# Effective electron mass and minimum direct gap of crystals of space group I-4

Calculations with r2SCAN in VASP 6.6.1 gave the effective electron mass and minimum direct gap of 12 crystals of space group I-4 shown in the table.

```
crystal     electron mass (mₑ)  minimum direct gap (eV)
In2HgSe4                 0.119                    1.040
InPS4                    0.429                    2.951
Na2HgI4                  0.552                    2.649
ZrHfTiGeO8               2.527                    3.943
Cd5Te4Se                 0.089                    1.094
MgHg4S5                  0.078                    0.565
BeAg2SnSe4               0.122                    0.850
K2GaInS4                 0.370                    2.742
LiSiBS4                  0.474                    3.461
Hf2NbAlO8                1.508                    3.681
Li2AlGaSe4               0.314                    3.155
ZnGa2Se4                 0.165                    2.025
```

- The largest value of effective electron mass belongs to ZrHfTiGeO8 (2.527 mₑ), the smallest to MgHg4S5 (0.078 mₑ).
- In most cases, the larger the effective electron mass, the larger the minimum direct gap.
- The tendency does not hold for Na2HgI4 compared with Li2AlGaSe4. Although Na2HgI4 has the larger effective electron mass (0.552 mₑ, against 0.314 mₑ for Li2AlGaSe4), its minimum direct gap of 2.649 eV is smaller than the 3.155 eV of Li2AlGaSe4.
- Crystals that contain selenium (5 entries) have a mean effective electron mass of 0.162 mₑ, the others one of 0.848 mₑ.